I have now computed density and volume per atom for 11 crystals of space group P3m1 with MACE-MPA-0, running MACE, and the results are collected in the following table. Mean atomic masses follow from the formulas alone. They are not output of the calculations.

```
crystal	density (g/cm³)	mean atomic mass (u)	volume per atom (Å³)
TiSnTe	6.815	98.06	23.89
Al6Sb2P3N	3.288	42.70	21.56
MgGeSbN	4.556	58.18	21.20
AlGa3P4	3.565	45.01	20.96
ZrHfTiS6	5.331	56.66	17.65
CoCuMo2	9.348	78.59	13.96
Si2PbC3	6.351	49.90	13.05
Sc4AlBN6	3.314	25.14	12.60
TiCrC	5.529	37.29	11.20
NbMo2CN2	8.579	54.14	10.48
AlB2N3	3.376	15.10	7.43
```

I find the highest density for CoCuMo2, at 9.348 g/cm³, and the lowest density for Al6Sb2P3N, at 3.288 g/cm³. Broadly, a crystal with a higher mean atomic mass also has a higher density in these results. The trend fails for MgGeSbN and Si2PbC3. MgGeSbN leads in mean atomic mass, 58.18 u to 49.90 u, and yet its density of 4.556 g/cm³ is lower than the 6.351 g/cm³ of Si2PbC3. The volume per atom explains why MgGeSbN is less dense than Si2PbC3 even with heavier atoms. For MgGeSbN it is 21.20 Å³, for Si2PbC3 only 13.05 Å³. Density is the mean atomic mass divided by this volume, so the larger volume of MgGeSbN decides the comparison. Averaged over the 4 crystals that contain aluminium, the density is 3.386 g/cm³. For the rest it is 6.644 g/cm³.